The table below gathers 11 crystals that contain phosphorus and gives their longitudinal speed of sound and transverse speed of sound, all calculated with PBEsol in VASP.

```
crystal       structure  longitudinal speed of sound (km/s)  transverse speed of sound (km/s)
NiP2               Pa-3                               7.709                              4.50
InB3P4            P-43m                               7.761                              4.56
OsAsP          P2_12_12                               6.148                              3.68
Nb6As5P              C2                               6.325                              3.57
Al2In2SbAsP2       Pmm2                               4.924                              2.70
GaAlP2            P-4m2                               6.833                              3.89
Na3P           P6_3/mmc                               5.080                              2.92
In4SbAsP2          Pmm2                               4.168                              2.24
ScPO4              Cmmm                               9.879                              5.59
Al5GaAsPN4           P3                               7.850                              4.38
WP            NiAs type                               6.150                              3.59
```

- In4SbAsP2 has the lowest longitudinal speed of sound in the table (4.168 km/s), and ScPO4 the highest (9.879 km/s).
- Broadly speaking, a higher transverse speed of sound goes hand in hand with a higher longitudinal speed of sound in this table.
- OsAsP and Nb6As5P go against the tendency: OsAsP has the higher transverse speed of sound of the two (3.68 km/s against 3.57 km/s), while its longitudinal speed of sound is lower (6.148 km/s against 6.325 km/s).